**Exercise: density and lattice parameter c across crystals of space group R3c that contain oxygen**

In this exercise we work with 9 crystals of space group R3c that contain oxygen, whose density and lattice parameter c were computed at the HSE06 level in VASP 6.6.1.

| crystal | density (g/cm³) | c (Å) |
|---|---|---|
| ScAlO3 | 4.07 | 13.195 |
| LiNbO3 | 4.67 | 13.830 |
| ScGaO3 | 5.07 | 13.775 |
| AlGaO3 | 5.32 | 13.186 |
| ZnSiO3 | 5.61 | 12.352 |
| AlInO3 | 6.20 | 13.354 |
| ZnSnO3 | 6.84 | 14.044 |
| LiTaO3 | 7.45 | 13.783 |
| AlBiO3 | 8.50 | 13.361 |

Of all entries, AlBiO3 shows the highest density (8.50 g/cm³), while ScAlO3 shows the lowest (4.07 g/cm³). Within this table, density and lattice parameter c show no clear relation.